I calculated the mean nearest-neighbour distance, lattice parameter c and degree of spin polarisation near the Fermi level of 10 crystals of space group P6/mmm with r2SCAN, using VASP 6.6.1, and put the results in the table below.

| crystal | mean nearest-neighbour distance (Å) | c (Å) | degree of spin polarisation (%) |
|---|---|---|---|
| ScCo5 | 2.4514 | 3.95 | 70.53 |
| LaFe5 | 2.5814 | 3.93 | 66.74 |
| FeSb | 2.7137 | 4.47 | 40.62 |
| YCo5 | 2.4886 | 3.90 | 77.96 |
| LuNi5 | 2.4566 | 3.91 | 54.21 |
| LaCo5 | 2.5158 | 3.84 | 76.90 |
| MnB2 | 1.9240 | 3.10 | 51.60 |
| LaNi5 | 2.5069 | 3.94 | 57.59 |
| ThFe2H2 | 2.0340 | 3.85 | 33.24 |
| LuCo5 | 2.4766 | 3.92 | 75.21 |

I get the highest degree of spin polarisation near the Fermi level for YCo5, 77.96 %, and the lowest degree of spin polarisation near the Fermi level for ThFe2H2, 33.24 %. As far as I can tell, the degree of spin polarisation near the Fermi level doesn't follow the mean nearest-neighbour distance here, in either direction.